Calculations with PBEsol in the unnamed plane-wave code were carried out for 8 crystals that contain zinc. The table lists the resulting minimum optical phonon frequency, bulk modulus and band gap.

\begin{tabular}{lrrrr}
\hline
crystal & structure & min. optical phonon at Γ (cm⁻¹) & bulk modulus (GPa) & band gap (eV) \\
\hline
ZnTe2O5 & Pbcn & 34.4 & 67.98 & 2.30 \\
ZnAlPSe & R3m & 76.1 & 75.72 & 1.98 \\
MgZnCd2Te4 & Amm2 & 29.0 & 41.50 & 0.96 \\
ZnCd2Hg2S5 & Cm & 25.6 & 63.71 & 0.42 \\
Zn3Au & Cu3Au type & 81.3 & 118.45 & 0.00 \\
ZnFe3 & Cu3Au type & 204.1 & 140.13 & 0.00 \\
ZnAlSeN & R3m & 94.6 & 109.78 & 0.00 \\
ZnHg4S5 & I-4m2 & 21.4 & 63.48 & 0.00 \\
\hline
\end{tabular}

- ZnFe3 came out with the highest minimum optical phonon frequency, 204.1 cm⁻¹. At the other end, ZnHg4S5 gave 21.4 cm⁻¹.
- As a rule, where the bulk modulus was higher, the minimum optical phonon frequency was higher too.
- The trend did not hold for ZnCd2Hg2S5 compared with MgZnCd2Te4. Although ZnCd2Hg2S5 had the higher bulk modulus (63.71 GPa versus 41.50 GPa), its minimum optical phonon frequency (25.6 cm⁻¹) was lower than that of MgZnCd2Te4 (29.0 cm⁻¹).

The PBEsol band gaps were expected to be somewhat smaller than measured ones, as is usual for this method.